Crystals that contain beryllium and their calculated effective hole mass, band gap and density

The table below lists the effective hole mass, band gap and density of 13 crystals that contain beryllium, which we calculate with LDA in GPAW.

| crystal | structure | hole mass (mₑ) | band gap (eV) | density (g/cm³) |
|---|---|---|---|---|
| Be2SiSnN4 | Aem2 | 0.9 | 2.655 | 4.88 |
| Be2SiSnN4 | Ama2 | 0.7 | 2.391 | 4.87 |
| BeS | wurtzite | 0.6 | 3.321 | 2.45 |
| ZnBeS2 | P3m1 | 0.5 | 2.879 | 3.56 |
| BeCdSeS | P3m1 | 0.4 | 1.817 | 4.83 |
| Zn3BeSeS3 | P3m1 | 0.4 | 2.435 | 4.38 |
| Zn2BeS3 | P3m1 | 0.4 | 2.705 | 3.85 |
| BeHgS2 | P3m1 | 0.4 | 0.769 | 6.09 |
| Be6TeSe5 | Cm | 0.3 | 2.139 | 4.62 |
| LiBeAs | P4/nmm | 0.3 | 0.928 | 3.65 |
| ZnBeCdTe3 | P3m1 | 0.2 | 1.223 | 5.88 |
| BeCd2Te2S | I-4m2 | 0.2 | 0.940 | 5.62 |
| BeCd2Se3 | I-4m2 | 0.2 | 1.015 | 5.64 |

- Crystals with a larger band gap tend to have a larger effective hole mass as well, though the relation is not strict.
- ZnBeCdTe3 and BeHgS2 go against this tendency: ZnBeCdTe3 has the larger band gap (1.223 eV against 0.769 eV), yet its effective hole mass is smaller (0.2 mₑ against 0.4 mₑ).
- Be2SiSnN4 (Aem2) and Zn2BeS3 have nearly the same band gap, 2.655 eV and 2.705 eV, but their effective hole mass differs clearly: 0.9 mₑ against 0.4 mₑ.
- BeS has the largest band gap in the table, 3.321 eV, and BeHgS2 has the smallest, 0.769 eV.
- Of the crystals in the table, 4 contain cadmium. Their mean band gap is 1.249 eV, that of the others 2.247 eV.

With LDA, band gaps typically come out smaller than in measurements.